# Density and volume per atom of crystals that contain oxygen

The density and volume per atom listed here for 9 crystals that contain oxygen are calculated values (PBEsol+U, ABINIT 10.8.3).

| crystal | density (g/cm³) | volume per atom (Å³) |
|---|---|---|
| BaZrO3 (cubic perovskite) | 6.260 | 14.67 |
| SnO2 (P4_2/nmc) | 7.338 | 11.37 |
| HfO2 (P4_2/nmc) | 10.766 | 10.82 |
| BaTiO3 (cubic perovskite) | 6.063 | 12.77 |
| SnO2 (rutile) | 6.872 | 12.14 |
| HfPbO3 (cubic perovskite) | 10.361 | 13.90 |
| ZrTiO4 (I4_1md) | 4.842 | 11.61 |
| ZrO2 (P4_2/nmc) | 6.156 | 11.08 |
| TiSnO4 (Cmmm) | 5.622 | 11.35 |

- BaZrO3 has the largest volume per atom in the table (14.67 Å³), and HfO2 has the smallest volume per atom (10.82 Å³).
- Here the density gives no clear indication of the volume per atom.
- To obtain the density in g/cm³, divide the mean atomic mass in u by the volume per atom in Å³ and multiply by 1.6605.